### Results for crystals of four elements: band gaps

We calculated band gaps for 16 crystals of four elements. The method was rSCAN and the program was VASP. The results are collected in the table below. A different method, HSE06, was used to relax the structures first. Keep in mind that the mean atomic mass is fixed by the formula. It is not an outcome of the calculations.

| crystal | band gap (eV) | mean atomic mass (u) |
|---|---|---|
| GaCdSbTe (R3m) | 0.21 | 108 |
| Ba4TiRuO8 (Cmmm) | 0.23 | 59 |
| In2Ag2TeSe3 (C2) | 0.41 | 101 |
| SrGe2PbO6 (Fm-3m) | 0.46 | 54 |
| Ga2Ag2TeSe3 (C2) | 0.75 | 90 |
| Ba2LuRuO6 (Fm-3m) | 0.76 | 65 |
| AlCdSbTe (R3m) | 1.40 | 97 |
| Zn2SiSnP4 (I-4) | 1.57 | 50 |
| Al2Ag2TeSe3 (C2) | 1.64 | 79 |
| ZnAl4As4Se (R3m) | 1.81 | 55 |
| KNaNb2O6 (P4/mmm) | 1.98 | 34 |
| Ba2BiSbO6 (R-3) | 2.32 | 70 |
| KNaTa2O6 (P4/mmm) | 2.68 | 52 |
| LuAl2BiO6 (P4/mmm) | 3.40 | 53 |
| LuYAl2O6 (P4/mmm) | 3.50 | 41 |
| LaLuAl2O6 (P4/mmm) | 3.79 | 46 |

Most crystals with a higher mean atomic mass have a smaller band gap. This is a tendency, not a strict rule. The tendency does not hold everywhere. Take AlCdSbTe and Ba4TiRuO8. The mean atomic mass of AlCdSbTe is 97 u and that of Ba4TiRuO8 is 59 u, so AlCdSbTe has the higher mean atomic mass. Even so, the band gap of AlCdSbTe is larger than that of Ba4TiRuO8, 1.40 eV compared with 0.23 eV. For the band gap, the two ends of the range are LaLuAl2O6 and GaCdSbTe. LaLuAl2O6 sits at the top with 3.79 eV, and GaCdSbTe sits at the bottom with 0.21 eV.